# Crystals that contain titanium: density of states near the Fermi level and formation energy

The table listed the density of states near the Fermi level and formation energy of 14 crystals that contain titanium, calculated with PBEsol in Quantum ESPRESSO 7.5. The mean atomic mass listed for each crystal followed from its formula and was not computed.

| crystal | structure | mean atomic mass (u) | DOS within 0.2 eV of the Fermi level (states/eV per atom) | formation energy (eV/atom) |
|---|---|---|---|---|
| Hf2TiVSi4 | Pmmm | 71.0 | 0.568 | -0.4660 |
| Ti3MoGe4 | R3 | 66.3 | 0.769 | -0.4874 |
| ScTi3O4 | Cmmm | 31.6 | 0.528 | -2.6163 |
| Ti5NiSi2B | Amm2 | 40.6 | 0.940 | -0.6837 |
| TiAgGe | I4/mmm | 76.1 | 0.390 | -0.3364 |
| TiNbRu6 | P4/mmm | 93.4 | 1.206 | -0.1498 |
| HfTi2VSi4 | Pmm2 | 54.7 | 0.549 | -0.5107 |
| Ti4CrN5 | Immm | 31.3 | 0.420 | -1.6800 |
| TiMoSi2 | Pmn2_1 | 50.0 | 0.489 | -0.5950 |
| KLaTiNbO6 | F-43m | 41.5 | 0.207 | -2.9804 |
| TiTaNb2 | Pmmm | 103.7 | 1.623 | 0.0318 |
| TiPtIr2Si4 | Pm | 92.5 | 0.468 | -0.5376 |
| TiGaCu2 | Heusler | 61.2 | 0.406 | -0.2774 |
| Ti3Al2RuN2 | P3m1 | 40.8 | 0.600 | -0.9445 |

The crystals with the higher mean atomic mass generally also had the higher formation energy. Compared with TiGaCu2, TiPtIr2Si4 had a higher mean atomic mass, 92.5 u against 61.2 u, but a lower formation energy, -0.5376 eV/atom against -0.2774 eV/atom, contrary to the tendency. With a mean atomic mass of 41.5 u, KLaTiNbO6 was close to Ti3Al2RuN2 (40.8 u), but its formation energy of -2.9804 eV/atom differed clearly from the -0.9445 eV/atom of Ti3Al2RuN2.

Whether every one of these crystals can be made was not shown by these calculations. Some of them exist only on paper.